## Worked example: maximum shift of a host atom and defect formation energy of hydrogen interstitials in crystals that contain oxygen

Consider the 11 hydrogen interstitials in crystals that contain oxygen in the table below, whose maximum shift of a host atom and defect formation energy have been obtained from PET-OMAD-S calculations run in UPET.

```
crystal       crystal structure                                                                   defect  max. shift of a host atom (Å)  defect formation energy (eV)
KTiO3                      P4mm                                         H interstitial, cell of 31 atoms                           0.50                          -2.4
Ba2ScPbO6                 Fm-3m                                         H interstitial, cell of 41 atoms                           0.46                          -2.3
Ta2O5                      Cmmm                                         H interstitial, cell of 29 atoms                           0.41                          -0.4
HfWO5                        Pm  H interstitial, −1% biaxial strain in the (001) plane, cell of 29 atoms                           0.34                          -1.4
MgGa2O4                  spinel                                         H interstitial, cell of 29 atoms                           0.29                           1.9
TaAgO3                     R-3c                                         H interstitial, cell of 31 atoms                           0.29                           0.3
TiO2                   P4_2/mnm                                         H interstitial, cell of 25 atoms                           0.26                           0.1
AlInO3                      R32                                         H interstitial, cell of 41 atoms                           0.20                           0.8
Ba2LaTaCu2O8             P4/mmm                                         H interstitial, cell of 29 atoms                           0.16                           2.9
ReWO6                    P4/mmm                                         H interstitial, cell of 33 atoms                           0.16                           1.6
GeO2                       Pbcn                                         H interstitial, cell of 25 atoms                           0.14                           0.7
```

As a rule, though not without exceptions, a larger maximum shift of a host atom goes together with a lower defect formation energy in this table. The H interstitial in MgGa2O4 and the H interstitial in GeO2 go against this tendency. The H interstitial in MgGa2O4 has the larger maximum shift of a host atom (0.29 Å against 0.14 Å), yet its defect formation energy is higher: 1.9 eV against 0.7 eV. Of all the crystals in the table, the H interstitial in Ba2LaTaCu2O8 has the highest defect formation energy, 2.9 eV, and the H interstitial in KTiO3 the lowest, -2.4 eV.

The defects are neutral, and their energies refer to atoms exchanged with the pure elements.